The density of states near the Fermi level and maximum atomic spin moment of films that contain silicon

Calculations with PBE, run in SIESTA, supply the density of states near the Fermi level and maximum atomic spin moment of the 8 films that contain silicon in the table. The crystal structures rest on a relaxation with PBEsol, carried out before the present calculations.

```
crystal         crystal structure    film  DOS within 0.2 eV of the Fermi level (states/eV per atom)  max. spin moment of an atom (μB)
Fe2NiSi(110)                F-43m   7.9 Å                                                       0.72                             2.962
CoNiSi2(110)                 Pmm2   4.3 Å                                                       0.74                             0.000
LaMn2Si2(101)              I4/mmm  11.1 Å                                                       0.75                             2.850
MnCoSi(001)                  Pnma  10.2 Å                                                       0.77                             3.657
FeMoSi2(100)                 P2_1  13.9 Å                                                       0.79                             1.705
MnCo2Si(110)              Heusler   5.9 Å                                                       0.83                             3.515
CsFe2SiAs(100)               I4mm   3.7 Å                                                       1.06                             2.459
Fe3Si(110)                  Fm-3m   3.9 Å                                                       1.08                             2.686
```

The density of states near the Fermi level and the maximum atomic spin moment show no clear relation in this table. With almost equal density of states near the Fermi level (0.74 states/eV per atom for CoNiSi2(110), 0.75 states/eV per atom for LaMn2Si2(101)), the two crystals still reach quite different values of maximum atomic spin moment, 0.000 μB and 2.850 μB.